Below are the band gap, ionisation energy and electron affinity of 11 films with (001) faces that contain oxygen. Each value was computed with PBEsol in CP2K 2026.2. The structures were not relaxed with the method used here but were obtained earlier with r2SCAN.

| crystal | crystal structure | film | band gap (eV) | ionisation energy (eV) | electron affinity (eV) |
|---|---|---|---|---|---|
| HfO2(001) | rutile | 8.0 Å | 3.33 | 5.2 | 1.90 |
| Hf2N2O(001) | C2/c | 4.8 Å | 0.52 | 2.6 | 2.04 |
| SrZrO3(001) | Pnma | 8.6 Å | 3.55 | 5.8 | 2.21 |
| BaTeO3(001) | P2_1/m | 13.5 Å | 2.57 | 5.0 | 2.48 |
| BiPO4(001) | Cmcm | 10.8 Å | 3.94 | 7.2 | 3.23 |
| NbAlO4(001) | C2/m | 6.2 Å | 3.63 | 6.9 | 3.26 |
| ScNbO4(001) | P2/c | 10.1 Å | 3.03 | 6.9 | 3.83 |
| YNbO4(001) | P2/c | 10.5 Å | 3.50 | 7.3 | 3.84 |
| SiO2(001) | C2/c | 13.7 Å | 1.99 | 6.8 | 4.81 |
| SiGeO4(001) | P-42_1m | 5.6 Å | 2.89 | 8.2 | 5.34 |
| HfMoN2O2(001) | C2/m | 13.0 Å | 1.23 | 7.0 | 5.79 |

Crystals with a larger electron affinity tend to have a higher ionisation energy. SiO2(001) and BiPO4(001) run against this tendency. Although the electron affinity of SiO2(001) is larger, 4.81 eV as against 3.23 eV, its ionisation energy (6.8 eV) is lower than that of BiPO4(001) (7.2 eV). SiGeO4(001) has the highest ionisation energy in the table (8.2 eV). The lowest ionisation energy is found for Hf2N2O(001) (2.6 eV). Averaged over the 3 crystals that contain hafnium, the ionisation energy is 4.9 eV, compared with 6.8 eV for the rest.